## Computed mean nearest-neighbour distance, work function and surface energy of films with (010) faces that contain tin

The mean nearest-neighbour distance, work function and surface energy of 14 films with (010) faces that contain tin, calculated at the PBE level with the unnamed code, are listed in the table.

```
crystal           crystal structure    film  mean nearest-neighbour distance (Å)  work function (eV)  surface energy (J/m²)
InSn(010)                      Cmme   9.3 Å                                 3.25                3.92                    0.4
GeSnSb2Te5(010)                  Cm   9.3 Å                                 2.88                4.66                    0.2
AuPdSn8(010)                   C222  11.8 Å                                 2.81                4.00                    0.3
CuAuSn8(010)                   C222  12.2 Å                                 2.79                4.01                    0.3
CuSn4(010)                     Ccce  12.1 Å                                 2.77                3.94                    0.3
CoAgSn2(010)                 Pmn2_1   6.9 Å                                 2.66                4.40                    0.6
Cu3AuSn4(010)                  C2/m  10.7 Å                                 2.63                4.27                    0.7
Nb2VSn(010)                    Ama2  11.0 Å                                 2.59                4.43                    2.0
Si3Ge4SnPbC(010)                 Cm   7.8 Å                                 2.27                4.23                    0.5
Si2Ge3Sn2C(010)                  Cm   7.8 Å                                 2.24                4.28                    0.4
Na2CoSnO4(010)                 C2/m   7.9 Å                                 2.07                3.93                    0.8
HfSnO4(010)                    Cmmm   3.5 Å                                 2.06                5.88                    1.9
Sn3PbO8(010)                   Cmmm   3.5 Å                                 2.05                6.30                    1.2
Si6Ge2SnC3(010)                  Cm  10.8 Å                                 2.03                4.77                    1.2
```

Crystals with a higher surface energy tend to show a smaller mean nearest-neighbour distance. One counterexample is found in Cu3AuSn4(010), whose surface energy is higher than that of Si2Ge3Sn2C(010) (0.7 J/m² against 0.4 J/m²) while its mean nearest-neighbour distance is larger (2.63 Å against 2.24 Å). For the 3 crystals that contain oxygen, the surface energy averages 1.3 J/m², against 0.6 J/m² for all other entries.